Using GPAW at the LDA level, we calculated the band gaps of 9 crystals of space group Cm that contain selenium. The table summarizes the results. All structures had been relaxed with r2SCAN prior to these calculations. Unlike the other columns, the mean atomic mass comes directly from the formula, not from the calculations.

| crystal | mean atomic mass (u) | band gap (eV) |
|---|---|---|
| Zn5Te4Se | 92 | 0.88 |
| Zn3HgSe4 | 89 | 0.30 |
| Ag2HgGeTe3Se | 119 | 0.00 |
| ZnGaAuSe3 | 95 | 0.00 |
| Zn4SeS3 | 55 | 1.55 |
| GaAgHg2Se3S | 106 | 0.00 |
| Cd5PbSe3S3 | 92 | 0.61 |
| Hg5PbSe3S3 | 129 | 0.00 |
| Zn5PbSe3S3 | 72 | 0.77 |

Going down the group for the varied element, the band gap decreases at every step (Zn5PbSe3S3 0.77 eV, Cd5PbSe3S3 0.61 eV, Hg5PbSe3S3 0.00 eV). A larger band gap mostly goes with a lower mean atomic mass. Zn5Te4Se departs from this trend: its band gap of 0.88 eV exceeds the 0.30 eV of Zn3HgSe4, yet its mean atomic mass of 92 u is higher than the 89 u of Zn3HgSe4. The mean band gap is 0.07 eV among the 4 crystals that contain mercury and 0.76 eV among the others. Band gaps calculated with LDA are usually smaller than measured values.